**Table of effective electron mass and band gap for crystals that contain lead**

The table below lists the effective electron mass and band gap of 6 crystals that contain lead, calculated with HSE06 in VASP. The crystal structures were relaxed with r2SCAN+rVV10 before these calculations. The mean atomic mass needs no calculation, since the formula alone fixes it.

| crystal | structure | electron mass (mₑ) | mean atomic mass (u) | band gap (eV) |
|---|---|---|---|---|
| SnPb5O8 | P-1 | 0.8 | 92 | 3.5 |
| Sr3PbO4 | I4mm | 0.6 | 67 | 3.1 |
| SnPb3O6 | R3 | 0.8 | 84 | 2.8 |
| SrPb3O4 | I4mm | 0.4 | 97 | 2.7 |
| PbS | Cmcm | 0.2 | 120 | 1.6 |
| PbS2 | P6_3mc | 0.3 | 90 | 0.7 |

In general, where the effective electron mass is larger, the band gap is larger too, with some exceptions. It does not hold for SnPb3O6 and Sr3PbO4. Here the crystal with the larger effective electron mass, SnPb3O6 (0.8 mₑ against 0.6 mₑ), is also the one whose band gap is smaller (2.8 eV against 3.1 eV).